Computed shear modulus, elastic constant C44, transverse speed of sound and elastic constant C11 of crystals of two elements

I ran PBEsol calculations in the unnamed plane-wave code for 16 crystals of two elements, and the table gives the shear modulus, elastic constant C44, transverse speed of sound and elastic constant C11 that came out of them.

```
crystal    structure  shear modulus (GPa)  C44 (GPa)  transverse speed of sound (km/s)  C11 (GPa)
BaBi           P-6m2                13.52       17.0                              1.44      44.96
GeO2          P3_221                24.16       30.8                              2.39      55.52
YPb3      Cu3Au type                12.27       23.0                              1.07      62.76
LaZn       CsCl type                27.02       39.4                              2.00      72.82
IrBi3           Im-3                43.06       35.3                              1.89     163.65
ZrV2     cubic Laves                13.50       11.0                              1.42     175.45
Y2O3           P-4m2                47.58       27.4                              3.12     196.85
Pd3Si2         P-3m1                33.58       28.2                              1.99     236.43
Cu3Pt     Cu3Au type                64.16       97.8                              2.22     245.34
Ta6V7           R-3m                57.26       57.5                              2.18     283.32
V7Co          I4/mmm                70.27       54.3                              3.18     296.36
W3Ge4         I4/mmm               151.63      184.6                              3.37     340.69
CoMo2         I4/mcm               119.36      135.0                              3.42     428.77
CaB6           Pm-3m                83.95       39.1                              5.82     440.57
W4Mo3         I4/mmm               141.24      127.8                              3.01     520.13
WO3        ReO3 type               131.81       69.9                              4.33     650.09
```

A higher shear modulus usually goes with a higher elastic constant C11 here. The tendency does not hold for BaBi and YPb3. The shear modulus of BaBi is 13.52 GPa and that of YPb3 is 12.27 GPa, but the elastic constant C11 of BaBi, 44.96 GPa, is lower than the 62.76 GPa of YPb3. The highest elastic constant C11 in the table belongs to WO3, at 650.09 GPa, and the lowest to BaBi, at 44.96 GPa.